The table below lists the density of states near the Fermi level and mean nearest-neighbour distance of 11 crystals of space group Pmn2_1, calculated with PBEsol in GPAW.

```
crystal   DOS within 0.2 eV of the Fermi level (states/eV per atom)  mean nearest-neighbour distance (Å)
Ge3C                                                            0.1                               2.0225
Si3C                                                            0.1                               1.9242
CoPtSiGe                                                        0.2                               2.3488
NiPtSi2                                                         0.3                               2.3478
Sn3C                                                            0.4                               2.1923
Al2CoCu                                                         0.5                               2.4653
Co2AsP                                                          0.5                               2.2388
NbMnSi2                                                         0.6                               2.4104
TiIrGe2                                                         0.6                               2.5085
ScTaAl2                                                         0.6                               2.6374
AlCuRu2                                                         0.9                               2.5853
```

Where the mean nearest-neighbour distance is larger, the density of states near the Fermi level is mostly higher as well. Not every pair follows the pattern. For CoPtSiGe and Sn3C, the mean nearest-neighbour distances are 2.3488 Å and 2.1923 Å, so CoPtSiGe has the larger mean nearest-neighbour distance, yet the densities of states near the Fermi level are 0.2 states/eV per atom and 0.4 states/eV per atom, and the density of states near the Fermi level of CoPtSiGe is the lower one. The mean nearest-neighbour distance is largest for ScTaAl2 and smallest for Si3C, with values of 2.6374 Å and 1.9242 Å.